Table of band gap and density for crystals that contain gallium

The table lists the band gap and density of 10 crystals that contain gallium, calculated with PBEsol in VASP.

```
crystal              band gap (eV)  density (g/cm³)
Rb2KGaF6 (Fm-3m)               6.1            3.844
Sc2GaN3 (Cmc2_1)               0.9            4.473
GaSbAs2 (Pm)                   0.0            5.291
AlGa2Co3 (P4/mmm)              0.0            8.348
Al2Ga3InSb6 (P3m1)             0.0            5.138
GaAgTe2 (Ama2)                 0.0            5.965
ScGaGeO (R-3m)                 0.0            5.207
Al2Ga3InSb4As2 (C2)            0.0            6.364
Li4GaAu2P (R3m)                0.0            7.693
Ga5Sb2As3 (Cm)                 0.0            5.444
```

In general, the band gap is smaller where the density is higher. Among these crystals, the density is highest for AlGa2Co3 (8.348 g/cm³) and lowest for Rb2KGaF6 (3.844 g/cm³).